### Crystals that contain tin compared by density, band gap and mean nearest-neighbour distance

Listed below are 12 crystals that contain tin together with their density, band gap and mean nearest-neighbour distance, as calculated in SIESTA at the PBEsol+U level. Bear in mind that the mean atomic mass is a property of the formula alone and not an output of the calculations. A word of caution: calculations like these cannot establish that every crystal listed can be made, and some exist only on paper.

```
crystal	structure	density (g/cm³)	band gap (eV)	mean atomic mass (u)	mean nearest-neighbour distance (Å)
Ba2TiSnO6	Fm-3m	6.584	2.570	53.7	2.1754
BaZrTiSnO6	F-43m	6.089	2.506	49.1	2.1670
Ba3Ti2SnO9	Cmmm	6.426	2.504	51.4	2.1578
CaTi2SnO6	P4/mmm	4.914	1.889	35.1	2.0999
Sr2TiSnO6	I4/m	5.726	2.865	43.8	2.0998
SnO2	rutile	6.637	0.323	50.2	2.0884
TiSnPb2O6	Imm2	8.515	2.404	67.7	2.0863
Ca2TiSnO6	P4mm	4.464	2.372	34.3	2.0459
Li2MoSnO6	R-3	5.038	2.120	32.5	1.9428
WSnO5	I4mm	4.803	1.766	54.6	1.8594
SnSiO4	P2_1/c	5.845	1.608	35.1	1.8285
Si3SnO8	R3m	2.299	2.807	27.6	1.6441
```

For the density, the extremes are TiSnPb2O6 (8.515 g/cm³) and Si3SnO8 (2.299 g/cm³), the former being the highest and the latter the lowest. As a general trend, a crystal with a higher mean atomic mass tends to have a higher density too. The trend does not hold for WSnO5 and BaZrTiSnO6. Although the mean atomic mass of WSnO5 is higher (54.6 u against 49.1 u), its density of 4.803 g/cm³ is lower than the 6.089 g/cm³ of BaZrTiSnO6. Density is mean atomic mass divided by volume per atom. For WSnO5 the volume per atom is 18.89 Å³, larger than the 13.39 Å³ of BaZrTiSnO6, and this is why WSnO5 ends up less dense even with the heavier atoms.